**The gap between filled and empty levels and maximum atomic spin moment of point defects in crystals that contain oxygen**

This table gives the gap between filled and empty levels and maximum atomic spin moment of 13 point defects in crystals that contain oxygen. The figures were calculated, using PBEsol within the unnamed code.

```
crystal    crystal structure                                       defect  gap between filled and empty levels (eV)  max. spin moment of an atom (μB)
ZrO2                I4_1/amd                   La-doped, cell of 54 atoms                                      0.00                             0.109
SrRu2O6                P-31m                    F-doped, cell of 27 atoms                                      0.00                             0.218
ZnSiO3                   R-3                   Fe-doped, cell of 40 atoms                                      0.17                             1.592
Ba3V2O8                 R-3m                   Hf-doped, cell of 26 atoms                                      0.15                             0.333
Ta3VO10                   Pm                                         5% F                                      0.04                             0.330
V2Mn2O7                 C2/m                   Ru-doped, cell of 33 atoms                                      0.00                             3.668
Mn2FeCuO6                 R3                 Cu vacancy, cell of 39 atoms                                      0.00                             3.366
Si2N2O                Cmc2_1  middle pair of Nb dopants, cell of 40 atoms                                      0.37                             0.453
SiO2                  P3_221                                     8.33% Li                                      0.07                             0.525
TiO2                    Pnma                                     6.25% Sb                                      0.02                             0.098
SrTiO3                I4/mcm                    K-doped, cell of 40 atoms                                      0.00                             0.290
GeO2                P4_12_12                    H-doped, cell of 24 atoms                                      0.31                             0.102
Mg3MnO4                 C2/m          Mg-on-Mn antisite, cell of 32 atoms                                      1.40                             4.029
```

Of the crystals listed, the Mg-on-Mn antisite in Mg3MnO4 has the largest maximum atomic spin moment (4.029 μB) and TiO2 with 6.25% Sb the smallest (0.098 μB). In this table there is no clear relation between the gap between filled and empty levels and the maximum atomic spin moment. The mean maximum atomic spin moment is 3.688 μB among the 3 crystals that contain manganese and 0.405 μB among those that do not.